Minimum optical phonon frequency, density of states near the Fermi level, transverse speed of sound and density across a set of crystals that contain tin

Using VASP at the PBE level, we computed the minimum optical phonon frequency, density of states near the Fermi level, transverse speed of sound and density of 7 crystals that contain tin. The table collects these results.

```
crystal	structure	min. optical phonon at Γ (cm⁻¹)	DOS within 0.2 eV of the Fermi level (states/eV per atom)	transverse speed of sound (km/s)	density (g/cm³)
LaPt2Sn	P4/mmm	-37	0.49	1.34	12.3
NiCuSn	I4/mmm	91	0.44	2.22	8.8
NbGe2Sn	P-4m2	19	0.77	1.03	5.3
La3Sn	Cu3Au type	72	1.35	1.85	6.9
LaSn3	Cu3Au type	52	0.62	1.93	7.3
WSnO4	P4/mmm	127	0.65	3.33	9.4
Cd2SnSe3	P-3m1	43	0.09	1.96	6.4
```

- No crystal in the table exceeds WSnO4 in minimum optical phonon frequency (127 cm⁻¹), and none falls below LaPt2Sn (−37 cm⁻¹).
- Compare the transverse speed of sound with the minimum optical phonon frequency: where one is higher, the other is usually higher too.
- Compare Cd2SnSe3 with La3Sn. Although Cd2SnSe3 has the higher transverse speed of sound of the two (1.96 km/s against 1.85 km/s), its minimum optical phonon frequency of 43 cm⁻¹ is lower than the 72 cm⁻¹ of La3Sn.

Look for negative entries in the phonon table. By convention these are imaginary frequencies, and an imaginary frequency tells us that the structure is not stable as given.